Crystals of space group P-4m2 compared by band gaps

This table gives band gaps for 18 crystals of space group P-4m2. None of these values are measured. They come from PBEsol calculations carried out in GPAW 26.7.0. Before these calculations, the structures were relaxed with a different method, PBE. The mean atomic mass is included for reference. It is fixed by the formula, not computed.

\begin{tabular}{lrr}
\hline
crystal & band gap (eV) & mean atomic mass (u) \\
\hline
LiAgSnSb2 & 0.00 & 95.4 \\
Ga4Sb2AsP & 0.00 & 78.5 \\
MnCoCu3Pd3 & 0.00 & 78.0 \\
KAgPbN2 & 0.00 & 76.4 \\
B2BiAs & 0.34 & 76.4 \\
CrMo5Si2 & 0.00 & 73.5 \\
Si3Ge4Sn & 0.19 & 61.7 \\
GaAlAs2 & 0.82 & 61.6 \\
Zr2HfTiS8 & 0.30 & 55.4 \\
B2SbAs & 0.83 & 54.6 \\
Zr4Ni3P8 & 0.00 & 52.6 \\
ScZnInC2 & 0.20 & 49.8 \\
Hf2SiGeO8 & 4.60 & 48.8 \\
HfTiO4 & 2.36 & 48.4 \\
ScTaO4 & 2.50 & 48.3 \\
ZrHfSi4Sn2O16 & 2.54 & 36.5 \\
ZrTiO4 & 2.37 & 33.8 \\
GeSiC2 & 1.42 & 31.2 \\
\hline
\end{tabular}

Although the mean atomic mass of Hf2SiGeO8 (48.8 u) is close to that of HfTiO4 (48.4 u), their band gaps differ clearly, at 4.60 eV and 2.36 eV. Crystals with a higher mean atomic mass mostly have a smaller band gap, though this is a tendency and not a strict rule.

Compare B2BiAs with Zr4Ni3P8. Although B2BiAs has the higher mean atomic mass (76.4 u versus 52.6 u), its band gap of 0.34 eV is larger than the 0.00 eV of Zr4Ni3P8. Averaged over the 5 crystals that contain oxygen, the band gap is 2.87 eV. For the remaining crystals the mean is 0.32 eV. The band gaps here come from PBEsol, which usually gives smaller values than measurement.